**Titanium-doped crystals: change in volume per atom, substitution energy and distance to the site's neighbours**

The values of change in volume per atom, substitution energy and distance to the site's neighbours shown here for 14 titanium-doped crystals were obtained from calculations with PET-OMat-S, run in UPET 0.3.1.

| crystal | crystal structure | defect | change in volume (%) | substitution energy (eV) | mean distance to neighbours (Å) |
|---|---|---|---|---|---|
| AgPt3 | Cu3Au type | Ti-doped, cell of 32 atoms | −0.66 | −4.047 | 2.77 |
| InBP2 | R3m | Ti-doped, cell of 28 atoms | −4.59 | −2.447 | 2.35 |
| WMoN2 | Pmc2_1 | Ti-doped, cell of 32 atoms | −0.33 | −2.198 | 2.20 |
| InRu | CsCl type | Ti-doped, cell of 32 atoms | −0.91 | −1.977 | 2.74 |
| Fe | bcc | Ti-doped, cell of 32 atoms | 1.10 | −0.776 | 2.50 |
| TaAl3 | I4/mmm | Ti-doped, cell of 36 atoms | −0.12 | −0.341 | 2.82 |
| Nb6AsP5 | Cm | Ti-doped, cell of 36 atoms | −0.23 | −0.306 | 2.56 |
| Nb3Pt | Pm-3n | Ti-doped, cell of 32 atoms | −0.35 | −0.281 | 3.01 |
| ScNi2 | cubic Laves | Ti-doped, cell of 24 atoms | −1.09 | 0.564 | 2.85 |
| Al4InSb5 | R3m | Ti-doped, cell of 30 atoms | 0.55 | 0.957 | 2.73 |
| ScTe | NiAs type | Ti-doped, cell of 36 atoms | −0.56 | 1.254 | 2.91 |
| YSc3O6 | R3 | Ti-doped, cell of 40 atoms | −0.52 | 1.264 | 2.03 |
| Sc2Si2O7 | C2/m | Ti-doped, cell of 33 atoms | −0.94 | 2.186 | 2.07 |
| Na3ScCl6 | P2_1/c | Ti-doped, cell of 40 atoms | −0.72 | 2.311 | 2.44 |

In this table, change in volume per atom and distance to the site's neighbours show no clear relation to each other. In change in volume per atom, the table spans from Ti-doped InBP2, at −4.59 %, up to Ti-doped Fe, at 1.10 %. Of the crystals in the table, 3 contain indium. Their mean change in volume per atom is −1.65 %, against −0.40 % for the others. The defects are neutral, and their energies are for atoms exchanged with the pure elements.